**Overview of Young's modulus, longitudinal speed of sound and elastic constant C12 in crystals of space group P4/mmm**

Each row below is one of 9 crystals of space group P4/mmm, with its Young's modulus, longitudinal speed of sound and elastic constant C12 as calculated by SevenNet 0.13.0 using SevenNet-0.

```
crystal,Young's modulus (GPa),longitudinal speed of sound (km/s),C12 (GPa)
Ca2IrSnO6,138.7,6.00,146
TiNbN2,260.6,7.90,330
SrEuSe2,59.5,3.69,38
Al2CuIr,59.5,4.75,147
Fe3CoNi2,137.2,4.98,64
LiGe2BiO6,230.2,6.45,101
K2NbBiO6,189.9,6.25,36
CdCo2Si,154.9,5.64,170
ZrHfB2,203.8,5.61,162
```

Crystals with a higher Young's modulus tend to have a higher longitudinal speed of sound as well, though not in every case. An example that goes the other way: the Young's modulus of ZrHfB2 (203.8 GPa) is higher than that of Ca2IrSnO6 (138.7 GPa), and still ZrHfB2 has a lower longitudinal speed of sound, 5.61 km/s compared with 6.00 km/s.